Poisson's ratio, longitudinal speed of sound and transverse speed of sound of crystals that contain selenium

The table lists the Poisson's ratio, longitudinal speed of sound and transverse speed of sound of 8 crystals that contain selenium, calculated with PET-OMAD-S in UPET 0.3.1. The column of mean atomic mass is derived from the formula alone.

| crystal | structure | mean atomic mass (u) | Poisson's ratio | longitudinal speed of sound (km/s) | transverse speed of sound (km/s) |
|---|---|---|---|---|---|
| Cd2SnPb2Se5 | R3m | 115.3 | 0.3204 | 3.347 | 1.7 |
| Ge2TeSe | Pm | 88.0 | 0.2605 | 3.544 | 2.0 |
| Hg4Te2SeS | P3m1 | 146.1 | 0.3778 | 2.780 | 1.2 |
| Al2Ga2Se5S | Cm | 62.0 | 0.3036 | 4.181 | 2.2 |
| RbScSe2 | R-3m | 72.1 | 0.2524 | 4.097 | 2.4 |
| MgBeSe4 | P2_1/c | 58.2 | 0.2358 | 4.885 | 2.9 |
| AlInSe3 | P6_3/mmc | 75.7 | 0.3575 | 4.241 | 2.0 |
| Mg3PbSe4 | Pm-3m | 74.5 | 0.2485 | 4.244 | 2.5 |

The highest Poisson's ratio belongs to Hg4Te2SeS, at 0.3778. The lowest belongs to MgBeSe4, at 0.2358. Poisson's ratio and transverse speed of sound mostly run opposite: a higher Poisson's ratio usually means a lower transverse speed of sound. This does not hold for Al2Ga2Se5S and Ge2TeSe. The Poisson's ratio of Al2Ga2Se5S, 0.3036, exceeds the 0.2605 of Ge2TeSe, but the transverse speed of sound of Al2Ga2Se5S is higher: 2.2 km/s against 2.0 km/s.